In this example we consider 10 crystals of space group P-6m2. For each of them the density and minimum optical phonon frequency were calculated at the SevenNet-0 level using SevenNet, and the results are collected in the following table.

```
crystal,density (g/cm³),min. optical phonon at Γ (cm⁻¹)
Gd2GaAu2Sb,10.67,-56.32
Ni2PBr,6.17,-81.36
AlGaIn2S6,3.99,-66.02
Ta2AsP,11.61,107.16
HfTaN2,14.43,97.56
Zr4AlPb,7.48,34.45
Ta3Nb2N5,12.04,70.47
NbRh6Mo,11.37,34.30
LiIn3Co6Sb3,8.52,-33.11
InCo4P,8.71,-114.11
```

When we compare density and minimum optical phonon frequency, we find that the two tend to rise together: a higher density mostly goes with a higher minimum optical phonon frequency. Not every crystal fits this picture. For Gd2GaAu2Sb the density is 10.67 g/cm³, which is higher than the 7.48 g/cm³ of Zr4AlPb, but for Zr4AlPb the minimum optical phonon frequency is 34.45 cm⁻¹, and that of Gd2GaAu2Sb, −56.32 cm⁻¹, is lower. A further exception concerns InCo4P and AlGaIn2S6: InCo4P has the higher density (8.71 g/cm³ against 3.99 g/cm³), yet its minimum optical phonon frequency is lower than that of AlGaIn2S6 (−114.11 cm⁻¹ against −66.02 cm⁻¹). Among these crystals, the minimum optical phonon frequency is highest for Ta2AsP and lowest for InCo4P, with values of 107.16 cm⁻¹ and −114.11 cm⁻¹ respectively. It is customary to report imaginary phonon frequencies as negative values, and the table follows that practice. A negative frequency therefore shows that the structure is not stable in this form.